Using CP2K 2026.2, LDA calculations were carried out for 8 point defects in crystals that contain selenium. The table holds their calculated distance to the site's neighbours and change in volume per atom.

\begin{tabular}{lrrrr}
\hline
crystal & crystal structure & defect & mean distance to neighbours (Å) & change in volume (\%) \\
\hline
Zn5CdTeSe5 & Cm & 20\% Cu & 2.378 & -2.1 \\
TiMoSe2S2 & P3m1 & P-doped, cell of 24 atoms & 2.380 & -0.3 \\
HgSe & zinc blende & 12.5\% Al & 2.455 & -1.1 \\
Se & P3\_121 & Sb-doped, cell of 27 atoms & 2.654 & 0.2 \\
Sb2Te2Se & R-3m & 25\% P, +2\% biaxial strain in the (0001) plane & 2.756 & -6.6 \\
TiSnSe4 & P2/m & Bi-doped, cell of 24 atoms & 2.837 & 1.4 \\
Cd3Se2S & P-3m1 & Sb-doped, cell of 24 atoms & 2.848 & 2.7 \\
Zn6Te5Se & P31m & 16.7\% In & 2.860 & 6.0 \\
\hline
\end{tabular}

The change in volume per atom was largest for Zn6Te5Se with 16.7% In, with 6.0 %, and smallest for Sb2Te2Se with 25% P, with −6.6 %. The change in volume per atom mostly rose with the distance to the site's neighbours across the table. Against this, Sb2Te2Se with 25% P had a larger distance to the site's neighbours than P-doped TiMoSe2S2 (2.756 Å and 2.380 Å), while its change in volume per atom was smaller (−6.6 % and −0.3 %).